### Computed minimum direct gaps of selected crystals that contain cadmium

Calculations with WC in GPAW 26.7.0 were carried out for 11 crystals that contain cadmium, and the resulting minimum direct gaps are collected below. Structures relaxed previously with PBEsol were used for these calculations. The column of mean atomic mass is derived from the chemical formula alone.

```
crystal     structure  minimum direct gap (eV)  mean atomic mass (u)
CdTe         wurtzite                     0.68                   120
Cd5Te4Se          I-4                     0.55                   115
ZnCd2Se3         P3m1                     0.53                    88
ZnCdSe2        P6_3mc                     0.59                    84
MgCd2Se3        I-4m2                     1.04                    81
MgCdSe2           R3m                     1.21                    74
CdS          wurtzite                     1.07                    72
Mg3CdHg4O8         Pm                     0.22                    70
NaCdHBr2         Pmmm                     2.41                    59
CdSnO3            R32                     0.59                    56
Zn3CdO4            Cm                     0.25                    47
```

At the ends of the range of the minimum direct gap stand NaCdHBr2 (2.41 eV) and Mg3CdHg4O8 (0.22 eV). No consistent tendency linking the minimum direct gap to the mean atomic mass is observed in the table. A mean minimum direct gap of 0.35 eV is obtained for the 3 crystals that contain oxygen, compared with 1.01 eV for the rest.